Listed are 7 crystals of space group Cm together with their mean nearest-neighbour distance and density. The numbers come from calculations with optB88-vdW, run in CP2K 2026.2. The mean atomic mass in the table is taken from the formula, not from the calculations. Keep in mind that such calculations say nothing about whether each of these crystals can actually be made. Some are known only from calculations.

| crystal | mean nearest-neighbour distance (Å) | mean atomic mass (u) | density (g/cm³) |
|---|---|---|---|
| GaIn2AsP2 | 2.486 | 72.7 | 4.69 |
| Cd4SeS3 | 2.589 | 78.1 | 4.77 |
| TiSiGeN4 | 1.857 | 29.2 | 4.81 |
| In4As3P | 2.640 | 89.4 | 5.09 |
| ZrSiGeN4 | 1.848 | 35.4 | 5.14 |
| Ga2Ge2Te5 | 2.764 | 102.5 | 5.72 |
| HfSiGeN4 | 1.859 | 47.9 | 7.17 |

There is a general tendency for a higher mean atomic mass to go with a larger mean nearest-neighbour distance. Do not expect it to hold for every pair. There are exceptions, ZrSiGeN4 among them. Its mean atomic mass (35.4 u) is higher than that of TiSiGeN4 (29.2 u), while its mean nearest-neighbour distance (1.848 Å) is smaller than that of TiSiGeN4 (1.857 Å). The series TiSiGeN4 1.857 Å, ZrSiGeN4 1.848 Å, HfSiGeN4 1.859 Å replaces one element by the next one down its group each time. The mean nearest-neighbour distance does not change in one direction throughout.